For 11 crystals that contain molybdenum the table gives maximum zone-centre phonon frequency without LO shift and formation energy, each value calculated at the PET-OMat-S level with UPET 0.3.1.

```
crystal	max. phonon at Γ, no LO shift (cm⁻¹)	formation energy (eV/atom)
TaMo2 (CdI2 type)	217.3	-0.110
RhMo3 (P-6m2)	223.3	0.162
WMo (P4/mmm)	262.2	0.360
Al4Pt2Ru2Mo (P3m1)	315.8	-0.294
TiAl6Mo (P4/mmm)	368.4	-0.351
Ti3MoSi4 (Pm)	445.9	-0.645
ZrMo5N6 (P-3m1)	523.6	-0.415
ZrNb2MoN4 (Cm)	537.3	-0.919
Hf3MoN2 (Cc)	569.6	-1.102
HfMoN2 (Imm2)	574.7	-0.977
TaMoN2 (P-6)	669.1	-0.811
```

WMo comes out with the highest formation energy in the table, 0.360 eV/atom, while Hf3MoN2 has the lowest, −1.102 eV/atom. On the whole, the higher the maximum zone-centre phonon frequency without LO shift, the lower the formation energy, as a rule rather than without fail.

The tendency does not hold for every pair. WMo has the higher maximum zone-centre phonon frequency without LO shift (262.2 cm⁻¹ against 217.3 cm⁻¹ for TaMo2), yet its formation energy of 0.360 eV/atom is higher than that of TaMo2, at −0.110 eV/atom. We see the same kind of exception again with TaMoN2 and Hf3MoN2. Here TaMoN2 has the higher maximum zone-centre phonon frequency without LO shift, 669.1 cm⁻¹ against 569.6 cm⁻¹ for Hf3MoN2, so you might expect its formation energy to follow, but the formation energy of TaMoN2 is higher, at −0.811 eV/atom compared with −1.102 eV/atom. The mean formation energy is −0.845 eV/atom for the 5 crystals that contain nitrogen and −0.146 eV/atom for all the rest.